Using Quantum ESPRESSO and the PW91 method, we computed the minimum direct gaps for 10 crystals of space group Cm, and the table gathers them in one place. The atomic positions and cell shapes come from an earlier relaxation with PBE, a different method from the one used for the values themselves. Only the mean atomic mass does not come from the calculations, since it is determined by the formula.

```
crystal,minimum direct gap (eV),mean atomic mass (u)
AlGaO3,3.13,28.9
Zr2HfTiO8,3.02,44.7
Mg6Te5S,1.99,68.0
YSc2In3N6,1.51,50.6
Sc2AlIn3N6,1.28,45.4
GaInO3,1.15,46.5
Zn6Te5S,0.72,88.5
Zn5Cd5Se8S2,0.59,79.2
Si4Ge5Sn,0.50,59.4
Cd6Te5S,0.39,112.0
```

The minimum direct gap ranges from 0.39 eV for Cd6Te5S up to 3.13 eV for AlGaO3. Crystals with a higher mean atomic mass tend to have a smaller minimum direct gap. Compare Mg6Te5S and GaInO3: the mean atomic mass is higher for Mg6Te5S (68.0 u, against 46.5 u), while the minimum direct gap is larger (1.99 eV, against 1.15 eV). Of the crystals in the table, 3 contain oxygen. Their mean minimum direct gap is 2.43 eV, against 1.00 eV for the others.